### A table of band gaps for crystals that contain zirconium

We calculated the band gaps for 9 crystals that contain zirconium and collected the results in the table below. The method was r2SCAN, and the program was Quantum ESPRESSO. All structures had been relaxed with PBE before we ran the calculations described here. Note for beginners: the mean atomic mass was obtained from the chemical formula alone, not from the calculations.

\begin{tabular}{lrr}
\hline
crystal & mean atomic mass (u) & band gap (eV) \\
\hline
ZrHfPt6B (P4mm) & 161.22 & 0.0 \\
ZrTiNb2Si4 (Pmmm) & 54.66 & 0.0 \\
ZrH2 (fluorite) & 31.08 & 0.0 \\
BaSrZr2S6 (P-6m2) & 59.98 & 0.2 \\
ZrS2 (P4\_2/nmc) & 51.78 & 1.2 \\
BaSrZrTiO6 (Pmm2) & 46.00 & 3.0 \\
BaZrO3 (cubic perovskite) & 55.31 & 3.7 \\
ZrO2 (fluorite) & 41.07 & 3.9 \\
ZrHfO4 (Cmmm) & 55.62 & 4.2 \\
\hline
\end{tabular}

We looked for a trend between the mean atomic mass and the band gap and did not find one in this table. Among the crystals, 4 contain oxygen. Their mean band gap was 3.7 eV, while the others had a mean band gap of 0.3 eV.

Calculations like these did not tell us whether all of these crystals can actually be made. Some of them exist only on paper.